Table of density and Poisson's ratio for crystals that contain cadmium

For 11 crystals that contain cadmium, density and Poisson's ratio were calculated with PET-OMAD-S+D3(BJ) using UPET and are tabulated below.

```
crystal        structure  density (g/cm³)  Poisson's ratio
Zn5CdTe3Se3         P3m1             5.83           0.3344
LiInCd2Se4         I-42m             5.30           0.3632
ZnCd2S3             Imm2             4.84           0.3647
Mg3ZnCd4Te8        I-4m2             5.25           0.3686
Mg3Zn2Cd3S8           Pm             3.80           0.3716
CdTe            wurtzite             6.05           0.3725
InCd2CuSe4         I-42m             5.92           0.3757
Mg3ZnCd4S8            Pm             3.89           0.3801
Cd5Te2Se2S           R3m             5.82           0.3809
CdSe         zinc blende             5.83           0.3882
NaInCd2Se4         I-42m             5.01           0.4092
```

Poisson's ratio and density show no clear relation in this table. Averaged over the 3 crystals that contain magnesium, the density is 4.31 g/cm³. Over the others it is 5.58 g/cm³. Although Mg3Zn2Cd3S8 and CdTe have almost equal Poisson's ratio (0.3716, 0.3725), the density is 3.80 g/cm³ for Mg3Zn2Cd3S8 and 6.05 g/cm³ for CdTe.